### Calculated effective electron mass and minimum direct gap for crystals that contain aluminium

We calculate the effective electron mass and minimum direct gap of 14 crystals that contain aluminium with r2SCAN+rVV10, using the unnamed plane-wave code, and collect the results below. A prior PBEsol relaxation fixes the structures used here.

| crystal | structure | electron mass (mₑ) | minimum direct gap (eV) |
|---|---|---|---|
| AlGaIn2O6 | R3 | 0.26 | 2.8 |
| La2LuAlO6 | P4/mmm | 0.62 | 1.5 |
| AlInCu2O4 | P-3m1 | 0.56 | 1.8 |
| AlIn2Cu3O6 | C2/m | 0.53 | 1.7 |
| Y2AlGaO6 | R3 | 0.82 | 5.8 |
| AlIn4As2P3 | R3m | 0.07 | 0.9 |
| TaNbAl2O8 | Cm | 1.53 | 4.4 |
| La2YAlO6 | P4/mmm | 0.66 | 2.2 |
| La2ScAlO6 | P4/mmm | 0.59 | 3.4 |
| TaAl2SbO8 | Cm | 0.57 | 3.8 |
| AlIn6As7 | I-4m2 | 0.03 | 0.4 |
| Sc4Al2GaInN8 | P2/m | 0.32 | 1.3 |
| La2AlGaO6 | R-3 | 1.33 | 4.9 |
| BaHfAl2O6 | P4/mmm | 0.57 | 3.0 |

TaNbAl2O8 tops the table in effective electron mass with 1.53 mₑ. AlIn6As7 sits at the bottom with 0.03 mₑ. A larger minimum direct gap usually goes with a larger effective electron mass in this set. AlGaIn2O6 and La2LuAlO6 go the other way. AlGaIn2O6 has the larger minimum direct gap, 2.8 eV against 1.5 eV, and still its effective electron mass is smaller, 0.26 mₑ against 0.62 mₑ. The 11 crystals that contain oxygen have a mean effective electron mass of 0.73 mₑ, the others 0.14 mₑ.